Listed are 10 crystals of space group Pm. For each, volume per atom, minimum optical phonon frequency, Young's modulus and density were calculated with PET-MAD-S 1.6, using UPET.

\begin{tabular}{lrrrr}
\hline
crystal & volume per atom (Å³) & min. optical phonon at Γ (cm⁻¹) & Young's modulus (GPa) & density (g/cm³) \\
\hline
Ti3TaSi4 & 14.785 & 136 & 249 & 6.13 \\
ZrTiPt2Si4 & 15.111 & 98 & 158 & 8.81 \\
V2W2Si5Ge3 & 13.561 & 130 & 345 & 8.45 \\
Ti2PtIrSi4 & 14.549 & 40 & 118 & 8.49 \\
MgCu3SeS3 & 19.257 & 64 & 40 & 4.20 \\
Si3Ge2SnN8 & 11.882 & 90 & 223 & 4.59 \\
Si2PbN4 & 12.338 & 56 & 188 & 6.14 \\
Cd8Te3Se3S2 & 30.176 & 23 & 37 & 5.44 \\
Nb4W3Mo & 16.938 & 83 & 169 & 12.49 \\
HfNb3Si4 & 15.627 & 135 & 273 & 7.57 \\
\hline
\end{tabular}

Young's modulus and minimum optical phonon frequency tend to rise together across the table. One exception: Young's modulus is 345 GPa for V2W2Si5Ge3 and 249 GPa for Ti3TaSi4, while minimum optical phonon frequency is 130 cm⁻¹ for V2W2Si5Ge3 and 136 cm⁻¹ for Ti3TaSi4, so the minimum optical phonon frequency of V2W2Si5Ge3 is lower despite its higher Young's modulus. Crystals that contain silicon (7 entries) have a mean Young's modulus of 222 GPa, the others one of 82 GPa.